**Computed minimum direct gap and energy above the bulk in sheets that contain selenium**

The following table gives the minimum direct gap and energy above the bulk of 10 sheets that contain selenium. Every value in it was calculated with PBE+D3(BJ) in Quantum ESPRESSO.

| crystal | form | minimum direct gap (eV) | energy above the bulk (J/m²) |
|---|---|---|---|
| InSb3Te3Se3 | single layer | 0.85 | 0.440 |
| Bi2Se3 | 2 layers | 0.54 | 0.415 |
| AlAuSe2 | single layer | 0.83 | 0.412 |
| Bi2Sb2Se3S3 | 2 layers | 0.43 | 0.409 |
| GeSn3Se8 | 2 layers | 0.40 | 0.408 |
| Bi2Sb2TeSe3S2 | single layer | 0.93 | 0.406 |
| InSbSe3 | single layer | 1.27 | 0.405 |
| Sn3Se5S | single layer | 1.21 | 0.360 |
| In8Se5S3 | 2 layers | 1.25 | 0.315 |
| Al2SeS | single layer | 2.72 | 0.285 |

Where the energy above the bulk is higher, the minimum direct gap is mostly smaller. I would point to InSb3Te3Se3 and GeSn3Se8 as a case that goes against this. Although InSb3Te3Se3 has the higher energy above the bulk (0.440 J/m², compared with 0.408 J/m²), its minimum direct gap (0.85 eV) is larger than that of GeSn3Se8 (0.40 eV).